For 7 lead-doped crystals that contain silver, the change in volume per atom and distance to the site's neighbours were calculated with PBE, using the unnamed plane-wave code, and are collected in the table below.

| crystal | crystal structure | defect | change in volume (%) | mean distance to neighbours (Å) |
|---|---|---|---|---|
| NaLiAg2O2 | C2/c | Pb-doped, cell of 24 atoms | 5.790 | 2.500 |
| Ag4Br3Cl | Pm-3m | Pb-doped, cell of 32 atoms | 5.754 | 3.051 |
| LiAgO | P-42m | Pb-doped, cell of 24 atoms | 4.342 | 2.307 |
| InAgSe2 | I-42d | Pb-doped, cell of 32 atoms | 3.430 | 2.963 |
| CrAgSe2 | R3m | Pb-doped, +1% biaxial strain in the (0001) plane, cell of 28 atoms | 3.073 | 2.986 |
| Mg2AgPd | P4/mmm | Pb-doped, cell of 32 atoms | 2.181 | 3.137 |
| In3Ag5 | P-3m1 | Pb-doped, cell of 32 atoms | 1.689 | 3.076 |

There is a general trend in the table. When the distance to the site's neighbours is larger, the change in volume per atom is in most cases smaller. Not every pair follows the tendency. Pb-doped Ag4Br3Cl has the larger distance to the site's neighbours (3.051 Å, compared with 2.963 Å for Pb-doped InAgSe2), yet its change in volume per atom is larger (5.754 %, compared with 3.430 %). No crystal in the table has a distance to the site's neighbours above that of Pb-doped Mg2AgPd, which is 3.137 Å, and none has one below that of Pb-doped LiAgO, which is 2.307 Å.